**A table of effective electron mass, lattice parameter a and lattice parameter b for crystals of space group P2**

Using VASP 6.6.1 with rSCAN, we calculated the effective electron mass, lattice parameter a and lattice parameter b of 7 crystals of space group P2. The results are tabulated here.

| crystal | electron mass (mₑ) | a (Å) | b (Å) |
|---|---|---|---|
| GeSn3O8 | 0.21 | 4.6320 | 5.6321 |
| ScTa2AlO8 | 1.83 | 4.6499 | 5.5911 |
| MgZnW2O8 | 1.73 | 4.6682 | 5.6896 |
| MgZnMo2O8 | 1.45 | 4.6691 | 5.7000 |
| MgZnTe2O8 | 0.32 | 4.6815 | 5.6091 |
| LuScTa2O8 | 1.76 | 4.9100 | 5.7103 |
| LaScTa2O8 | 2.36 | 5.1030 | 5.7112 |

Among all entries, LaScTa2O8 has the largest lattice parameter a at 5.1030 Å, while GeSn3O8 has the smallest at 4.6320 Å. Where the lattice parameter b is larger, the lattice parameter a is usually larger too. An exception is MgZnW2O8, whose lattice parameter b of 5.6896 Å exceeds that of MgZnTe2O8 (5.6091 Å), yet whose lattice parameter a (4.6682 Å) is smaller than that of MgZnTe2O8 (4.6815 Å). On average, lattice parameter a is 4.8876 Å for the 3 crystals that contain tantalum and 4.6627 Å for the rest.